For 12 point defects in crystals that contain gallium, the maximum gap near the Fermi level and maximum atomic spin moment have been calculated with r2SCAN+D3(BJ), using the unnamed plane-wave code. The results are collected in the table below.

```
crystal       crystal structure                                       defect  max. gap near the Fermi level (eV)  max. spin moment of an atom (μB)
Sc2AlGaO6                    R3   Sc vacancy (site 2 of 2), cell of 39 atoms                               4.243                              0.59
AlGaO3                      R-3                                       25% Zn                               4.203                              0.15
NbGaO4                     P2/c                   Mo-doped, cell of 48 atoms                               2.327                              0.56
GaInO3                      R3c                                     12.5% Zn                               2.275                              0.11
ZnGa2S4                   P-42m                   Ag-doped, cell of 28 atoms                               2.217                              0.14
GaS                        R-3m                   Ge-doped, cell of 28 atoms                               1.114                              0.17
ScAlGa2In2N6                 Cm                    C-doped, cell of 36 atoms                               0.832                              0.36
GaN                    wurtzite                   Pt-doped, cell of 36 atoms                               0.831                              1.18
GaP                 zinc blende                    W-doped, cell of 32 atoms                               0.550                              0.54
GaSb                zinc blende                   Zr-doped, cell of 32 atoms                               0.501                              0.54
GaSe                   P6_3/mmc                   Fe-doped, cell of 32 atoms                               0.464                              3.65
Ga4Te3Se                  P-3m1  middle pair of Sb dopants, cell of 48 atoms                               0.252                              0.00
```

Within this set of crystals, the maximum gap near the Fermi level gives no reliable indication of the maximum atomic spin moment. A distinction can be drawn between the 4 crystals that contain oxygen, with a mean maximum gap near the Fermi level of 3.262 eV, and the rest, with 0.845 eV.